# Table of mean nearest-neighbour distance, density of states at the Fermi level and density for crystals that contain gold

Here are 14 crystals that contain gold with their mean nearest-neighbour distance, density of states at the Fermi level and density, calculated with LDA using VASP. Unlike the other columns, the mean atomic mass is simply worked out from the formula.

| crystal | mean nearest-neighbour distance (Å) | mean atomic mass (u) | DOS at the Fermi level (states/eV per atom) | density (g/cm³) |
|---|---|---|---|---|
| MnAuSb (P4/nmm) | 2.6057 | 125 | 0.67 | 10.76 |
| CoAuSn2 (Imm2) | 2.5800 | 123 | 0.53 | 10.96 |
| GaAuSb (P4/nmm) | 2.6325 | 129 | 0.51 | 9.48 |
| AuPdSb (P4/nmm) | 2.6805 | 142 | 0.48 | 11.70 |
| LiAuSb (P4/nmm) | 2.7422 | 109 | 0.46 | 8.53 |
| LiAuSb (half-Heusler) | 2.7165 | 109 | 0.40 | 8.76 |
| CsAu4Se3 (P4/mmm) | 2.7374 | 145 | 0.38 | 10.37 |
| Ag2Au3Pt (P4mm) | 2.8107 | 167 | 0.35 | 17.23 |
| In2Au (CdI2 type) | 2.7872 | 142 | 0.34 | 10.81 |
| AgAuSn2 (Imm2) | 2.7654 | 136 | 0.33 | 10.29 |
| CdAuSb (P4/nmm) | 2.7949 | 144 | 0.31 | 9.95 |
| AgAu (WC type) | 2.8397 | 152 | 0.30 | 15.46 |
| CuAuSn2 (Imm2) | 2.6128 | 124 | 0.29 | 10.38 |
| Ag2Au (CdI2 type) | 2.8219 | 138 | 0.26 | 14.07 |

- Of all the crystals here, MnAuSb has the highest density of states at the Fermi level (0.67 states/eV per atom) and Ag2Au the lowest (0.26 states/eV per atom).
- On the whole, the mean nearest-neighbour distance falls as the density of states at the Fermi level rises in this table.
- LiAuSb (P4/nmm) doesn't follow this. Its density of states at the Fermi level is higher than that of CuAuSn2 (0.46 states/eV per atom against 0.29 states/eV per atom), yet its mean nearest-neighbour distance, 2.7422 Å, is larger than the 2.6128 Å of CuAuSn2.
- The 4 crystals that contain silver have a mean density of states at the Fermi level of 0.31 states/eV per atom, and the others one of 0.44 states/eV per atom.